### Band gaps of crystals that contain sulfur

This file covers 9 crystals that contain sulfur. Their band gaps are results of calculations with RPBE in Elk, not measured values. All calculations start from structures previously relaxed with PBE. Unlike the other columns, the mean atomic mass is obtained from the formula alone.

| crystal | band gap (eV) | mean atomic mass (u) |
|---|---|---|
| Na2S (antifluorite) | 2.7 | 26.01 |
| K2S (antifluorite) | 2.6 | 36.75 |
| AlInS3 (P6_3/mmc) | 1.1 | 47.60 |
| Zn2SeS (R-3m) | 0.0 | 60.45 |
| ZrPbS3 (P4mm) | 1.2 | 78.92 |
| Cd2SeS (R-3m) | 0.0 | 83.96 |
| Cs2S (antifluorite) | 2.2 | 99.29 |
| Hg2SeS (P-4m2) | 0.0 | 128.05 |
| ZnCdHg4Te4S2 (P3m1) | 0.0 | 129.56 |

As a tendency, the band gap is smaller for crystals whose mean atomic mass is higher. The tendency does not hold for Cs2S and Zn2SeS. Although the mean atomic mass of Cs2S is higher (99.29 u compared with 60.45 u), its band gap, 2.2 eV, is larger than that of Zn2SeS, 0.0 eV. Averaged over the 3 crystals that contain selenium, the band gap is 0.0 eV, while the remaining crystals average 1.6 eV.